The table reports gap between filled and empty levels and maximum atomic spin moment for 8 point defects in crystals that contain indium. These values were not measured but calculated, with HSE06 in VASP. The crystal structures had previously been relaxed with PBEsol.

\begin{tabular}{lrrrr}
\hline
crystal & crystal structure & defect & gap between filled and empty levels (eV) & max. spin moment of an atom (μB) \\
\hline
In2SeS & – & As-doped, sheet, cell of 32 atoms & 0.92 & 0.3 \\
InSb & zinc blende & Gd-doped, cell of 32 atoms & 0.68 & 6.9 \\
Ga2InN3 & P6\_3mc & In vacancy, cell of 35 atoms & 0.61 & 0.5 \\
GaInAs2 & P3m1 & As-on-In antisite, cell of 36 atoms & 0.45 & 0.0 \\
Ga2In3N5 & R3m & In vacancy (site 3 of 3), cell of 29 atoms & 0.27 & 0.6 \\
Al3InN4 & P3m1 & Al vacancy (site 1 of 3), cell of 31 atoms & 0.11 & 0.5 \\
ZnIn4CdO8 & F-43m & In vacancy, cell of 27 atoms & 0.00 & 0.5 \\
Al3Ga2InN6 & P3m1 & Ga vacancy (site 1 of 2), cell of 35 atoms & 0.00 & 0.6 \\
\hline
\end{tabular}

No clear relation between gap between filled and empty levels and maximum atomic spin moment is apparent in this table.